In this section we turn to 10 crystals of space group P-3m1, whose density and mean nearest-neighbour distance were calculated with LDA using CP2K 2026.2 and are set out in the table below.

| crystal | density (g/cm³) | mean nearest-neighbour distance (Å) |
|---|---|---|
| GaCBr | 5.51 | 2.0470 |
| PSe | 4.81 | 2.5037 |
| GaInSe2 | 5.46 | 2.5382 |
| Mo2TeSe3 | 7.38 | 2.5481 |
| Sc4GeTe7 | 5.72 | 2.8418 |
| Ge2As2Te5 | 6.51 | 2.8721 |
| MgMnTe2 | 5.67 | 2.8823 |
| Ge2Sb2Te5 | 6.58 | 2.9591 |
| GeSb4Te4 | 6.65 | 2.9593 |
| Ge2Bi2Te5 | 7.45 | 2.9884 |

The largest mean nearest-neighbour distance in the table belongs to Ge2Bi2Te5 and the smallest to GaCBr, the two values being 2.9884 Å and 2.0470 Å. A tendency can be seen between the two properties, in that a larger mean nearest-neighbour distance usually comes with a higher density. The tendency does not hold everywhere. Compared with Mo2TeSe3, MgMnTe2 has the larger mean nearest-neighbour distance (2.8823 Å against 2.5481 Å) but a density that is lower, 5.67 g/cm³ against 7.38 g/cm³.